### Aluminium vacancies: calculated maximum shift of a host atom, outward shift of the neighbours and defect formation energy

Listed below are 7 aluminium vacancies together with their maximum shift of a host atom, outward shift of the neighbours and defect formation energy. These values were obtained from r2SCAN calculations in the unnamed code.

| crystal | crystal structure | defect | max. shift of a host atom (Å) | mean outward shift of neighbours (Å) | defect formation energy (eV) |
|---|---|---|---|---|---|
| MnAl2O4 | spinel | Al vacancy, cell of 55 atoms | 0.29 | 0.282 | 8.01 |
| Al2Cu | antifluorite | Al vacancy, cell of 47 atoms | 0.03 | 0.001 | 2.05 |
| ThAl8Fe4 | I4/mmm | Al vacancy (10-fold site), cell of 25 atoms | 0.08 | -0.028 | 2.35 |
| MgAl2Cu | Cmcm | Al vacancy, cell of 31 atoms | 0.17 | -0.028 | 1.76 |
| ZrAl2Ga | I4/mmm | Al vacancy, cell of 35 atoms | 0.14 | -0.033 | 2.64 |
| Al5Mo | R-3c | Al vacancy (next to 9 Al and 3 Mo), cell of 35 atoms | 0.13 | -0.035 | 1.05 |
| Al7Ni | C2/m | Al vacancy (next to 11 Al and 1 Ni), cell of 31 atoms | 0.23 | -0.041 | 0.65 |

A tendency is apparent: where the defect formation energy is higher, the outward shift of the neighbours is usually larger as well. The tendency is not followed by the Al vacancy in ZrAl2Ga and the Al vacancy in Al2Cu. Here the Al vacancy in ZrAl2Ga has the higher defect formation energy, 2.64 eV compared with 2.05 eV, while its outward shift of the neighbours of -0.033 Å is smaller than the value of 0.001 Å for the Al vacancy in Al2Cu.

The energies listed are for neutral defects, where atoms are exchanged with the pure elements.